Point defects in crystals that contain copper: calculated change in volume per atom and density of states near the Fermi level

For 20 point defects in crystals that contain copper, the change in volume per atom and density of states near the Fermi level given below were obtained from r2SCAN calculations performed in VASP 6.6.1.

| crystal | crystal structure | defect | change in volume (%) | DOS within 0.4 eV of the Fermi level (states/eV per atom) |
|---|---|---|---|---|
| Al5Cu3Ag2 | Cm | 25% Pt | -1.2 | 0.23 |
| AlCu2Ag | Pm | 25% Au | 0.0 | 0.26 |
| Cu3Ag | C2/m | 8.33% Pd | 1.9 | 0.28 |
| Cu3Au | Cu3Au type | In-doped, cell of 32 atoms | 0.7 | 0.29 |
| Cu | fcc | Hf-doped, cell of 27 atoms | 3.6 | 0.32 |
| Al6CuPt | P4/mmm | In-doped, cell of 32 atoms | 1.9 | 0.34 |
| Al4CuRu | P4/mmm | 6.25% Zn | 0.0 | 0.34 |
| ZrCuSi2 | P4/nmm | Au-doped, cell of 32 atoms | 1.4 | 0.35 |
| Al2CuRu | P4/mmm | Si-doped, cell of 32 atoms | -0.4 | 0.37 |
| Al4CuIr | I422 | Zn-doped, cell of 24 atoms | 0.0 | 0.37 |
| Al5Cu | P-3m1 | Au-doped, cell of 24 atoms | 1.6 | 0.38 |
| Cu2AgSn | P-6m2 | In-doped, cell of 32 atoms | 0.2 | 0.39 |
| SrGaCu2 | R-3m | 12.5% Cd | 1.3 | 0.42 |
| TiAlCu2 | Heusler | 12.5% V | -0.3 | 0.44 |
| MgCu2O3 | Pmmn | 16.7% F | 4.2 | 0.45 |
| NiCuSi | half-Heusler | Au-doped, cell of 24 atoms | 2.3 | 0.46 |
| KCu4Se3 | P4/mmm | Cs-doped, cell of 32 atoms | 2.5 | 0.49 |
| CuO | P4_2/mmc | 12.5% N | -0.7 | 0.50 |
| Ti2Cu | I4/mmm | 20% Ni | -1.0 | 0.67 |
| CuPt7 | Fm-3m | Au-doped, cell of 32 atoms | 0.5 | 1.10 |

The change in volume per atom ranges from -1.2 % for Al5Cu3Ag2 with 25% Pt to 4.2 % for MgCu2O3 with 16.7% F. In this set, change in volume per atom and density of states near the Fermi level do not appear to be related in any clear way.